Crystals that contain caesium: volume per atom and longitudinal speed of sound

This table holds calculated volume per atom and longitudinal speed of sound for 7 crystals that contain caesium. The method is r2SCAN, and the program is GPAW 26.7.0.

| crystal | structure | volume per atom (Å³) | longitudinal speed of sound (km/s) |
|---|---|---|---|
| CsGeI3 | cubic perovskite | 41.70 | 2.85 |
| CsPbI3 | Cmcm | 47.00 | 2.15 |
| CsSnI3 | cubic perovskite | 48.68 | 2.61 |
| Cs2InAgBr6 | Fm-3m | 33.92 | 2.96 |
| CsSnCl3 | cubic perovskite | 34.50 | 3.47 |
| CsZn4AsP2 | P4/mmm | 22.05 | 3.94 |
| Cs2BrCl | Heusler | 38.08 | 2.65 |

By and large, the crystals with the larger volume per atom are those with the lower longitudinal speed of sound. Compare CsGeI3 with Cs2BrCl. With 41.70 Å³, CsGeI3 has the larger volume per atom (against 38.08 Å³), yet its longitudinal speed of sound of 2.85 km/s is higher than the 2.65 km/s of Cs2BrCl. The highest longitudinal speed of sound belongs to CsZn4AsP2 (3.94 km/s), the lowest to CsPbI3 (2.15 km/s).